### Results for crystals of space group P-3m1: density and volume per atom

Listed below are 10 crystals of space group P-3m1 together with their density and volume per atom, as calculated with PBE using VASP 6.6.1. The column with the mean atomic mass is derived from the formula and not from any calculation.

| crystal | density (g/cm³) | mean atomic mass (u) | volume per atom (Å³) |
|---|---|---|---|
| PtB3 | 10.9 | 57 | 8.64 |
| Zr2TiC3 | 6.1 | 44 | 12.11 |
| Ca2RuO3 | 5.1 | 38 | 12.34 |
| Pd3S2 | 7.9 | 77 | 16.21 |
| PtGe5 | 6.9 | 93 | 22.34 |
| AlAs5 | 4.6 | 67 | 23.95 |
| Na3F2 | 1.5 | 21 | 24.29 |
| Sb3Se2 | 6.0 | 105 | 28.97 |
| Na3Te2 | 3.3 | 65 | 32.44 |
| Cs3TlN2 | 3.8 | 105 | 46.27 |

The largest volume per atom in the table belongs to Cs3TlN2 (46.27 Å³), the smallest to PtB3 (8.64 Å³). In general, a higher density goes with a smaller volume per atom, although the trend is not strict. Pd3S2 and Zr2TiC3 run against this tendency. Pd3S2 has the higher density of the two (7.9 g/cm³ and 6.1 g/cm³), while its volume per atom is larger (16.21 Å³ and 12.11 Å³). Pd3S2 is denser than Zr2TiC3 even though each of its atoms occupies more volume. The reason is the higher mean atomic mass of Pd3S2, 77 u, against 44 u for Zr2TiC3. Although the density of Zr2TiC3 (6.1 g/cm³) is close to that of Sb3Se2 (6.0 g/cm³), their volume per atom differs clearly: 12.11 Å³ against 28.97 Å³.